The degree of spin polarisation near the Fermi level, net spin moment per atom and density of states near the Fermi level of 10 crystals that contain hafnium have been calculated with WC, using FLEUR. The results are collected in the following table. All calculations were performed on structures previously relaxed with PBE. The mean atomic mass in the table is not a result of the calculations but follows from the formula. No conclusion can be drawn from such calculations as to whether each of these crystals can be made, and some have been described only on paper.

| crystal | degree of spin polarisation (%) | mean atomic mass (u) | net moment per atom (μB) | DOS within 0.2 eV of the Fermi level (states/eV per atom) |
|---|---|---|---|---|
| HfCr2AlN4 (P2/m) | 79 | 46 | 0.63 | 0.17 |
| ZrHfCr2N4 (P2/m) | 82 | 54 | 0.51 | 0.23 |
| HfTiCr2N4 (P2/m) | 69 | 48 | 0.51 | 0.26 |
| ZrHfCr2N4 (Cmmm) | 20 | 54 | 0.72 | 0.36 |
| Hf3VCN3 (Amm2) | 11 | 80 | 0.10 | 0.38 |
| HfCrCN (P4/mmm) | 46 | 64 | 0.56 | 0.45 |
| Zr2HfVN4 (P4mm) | 32 | 58 | 0.20 | 0.51 |
| ScHf2V (Pmm2) | 22 | 113 | 0.23 | 1.12 |
| HfV (CsCl type) | 27 | 115 | 1.12 | 1.47 |
| Hf2TiMo (Heusler) | 19 | 125 | 0.41 | 1.66 |

For ZrHfCr2N4 (P2/m) a degree of spin polarisation near the Fermi level of 82 % was obtained, the highest in the set, and for Hf3VCN3 one of 11 %, the lowest. A tendency is seen for the degree of spin polarisation near the Fermi level to fall as the mean atomic mass rises: a higher mean atomic mass mostly goes with a lower degree of spin polarisation near the Fermi level.

This tendency is not followed by HfCrCN and ZrHfCr2N4 (Cmmm). Although HfCrCN has the higher mean atomic mass (64 u, compared with 54 u for ZrHfCr2N4 (Cmmm)), its degree of spin polarisation near the Fermi level of 46 % is higher than the 20 % of ZrHfCr2N4 (Cmmm). Among the crystals, 5 contain chromium. Their mean degree of spin polarisation near the Fermi level is 59 %, against 22 % for the remainder.